**Crystals of space group I-4: calculated effective hole mass, effective electron mass and band gap**

We used the unnamed code with PBEsol to calculate the effective hole mass, effective electron mass and band gap of 12 crystals of space group I-4, and the table summarizes what came out.

| crystal | hole mass (mₑ) | electron mass (mₑ) | band gap (eV) |
|---|---|---|---|
| MgZnGe2As4 | 0.07 | 0.03 | 0.3 |
| NaGa2AgTe4 | 0.22 | 0.10 | 0.7 |
| LiIn2AgSe4 | 0.27 | 0.11 | 0.8 |
| GaAgSnS4 | 0.41 | 0.20 | 1.3 |
| Cd4SiGeO8 | 1.77 | 0.26 | 1.4 |
| Na2AlGaS4 | 0.69 | 0.29 | 3.0 |
| LiGaSnS4 | 0.81 | 0.35 | 2.2 |
| NaGaSnS4 | 0.99 | 0.36 | 2.4 |
| Cu2GePbS4 | 0.82 | 0.43 | 0.5 |
| LiAgB2S4 | 0.97 | 0.46 | 1.9 |
| TiZnCuAgS4 | 1.78 | 1.27 | 0.6 |
| ZrHf2TiO8 | 1.58 | 2.90 | 3.5 |

The effective electron mass tends to follow the effective hole mass, being larger for most crystals whose effective hole mass is larger. A counterexample is Cd4SiGeO8, whose effective hole mass (1.77 mₑ) is larger than that of Cu2GePbS4 (0.82 mₑ) but whose effective electron mass (0.26 mₑ) is smaller than the value for Cu2GePbS4 (0.43 mₑ). The largest effective hole mass in the table belongs to TiZnCuAgS4, at 1.78 mₑ, while MgZnGe2As4 has the smallest, at 0.07 mₑ.